Using VASP with LDA, the band gap, maximum zone-centre phonon frequency without LO shift, minimum optical phonon frequency and density were calculated for each of 9 crystals that contain gallium, and the table records the results.

```
crystal     structure  band gap (eV)  max. phonon at Γ, no LO shift (cm⁻¹)  min. optical phonon at Γ (cm⁻¹)  density (g/cm³)
GaP              R-3m           0.66                                   462                            73.59              4.2
GaInSeS         P-6m2           0.61                                   325                            20.21              5.1
Al2GaSbAs2       P3m1           0.00                                   370                            48.29              4.5
La2GaInO6      P4/mmm           1.67                                   843                          −180.44              7.4
Ga4Sb2PN          I-4           0.34                                   536                            73.42              5.8
GaInAsN          P3m1           0.00                                   483                            35.33              6.3
Sc3Ga2N5         C2/m           1.00                                   621                            88.34              5.5
YScGaN3          P3m1           0.65                                   625                            99.03              6.0
La2AlGaO6         R-3           4.23                                   756                            29.42              7.1
```

At one end of the range stood La2GaInO6, with a density of 7.4 g/cm³, the highest density in the table. At the other end stood GaP, with 4.2 g/cm³. When the crystals were compared by maximum zone-centre phonon frequency without LO shift and by density, a higher maximum zone-centre phonon frequency without LO shift was mostly matched by a higher density. One exception was GaP. Its maximum zone-centre phonon frequency without LO shift of 462 cm⁻¹ was higher than the 325 cm⁻¹ of GaInSeS, but its density of 4.2 g/cm³ was lower than the 5.1 g/cm³ of GaInSeS. Another departure appeared when Sc3Ga2N5 was compared with GaInAsN. Although Sc3Ga2N5 had a higher maximum zone-centre phonon frequency without LO shift (621 cm⁻¹ versus 483 cm⁻¹), the density we obtained for it, 5.5 g/cm³, was lower than that of GaInAsN, which was 6.3 g/cm³.

Volumes calculated with LDA are usually slightly smaller than measured, and the densities are correspondingly slightly too high. The negative entries in the table were imaginary frequencies written as negative numbers. They showed that the structure was not stable in this form. Whether all of these crystals can actually be made was not settled by the calculations, and some of them exist only on paper.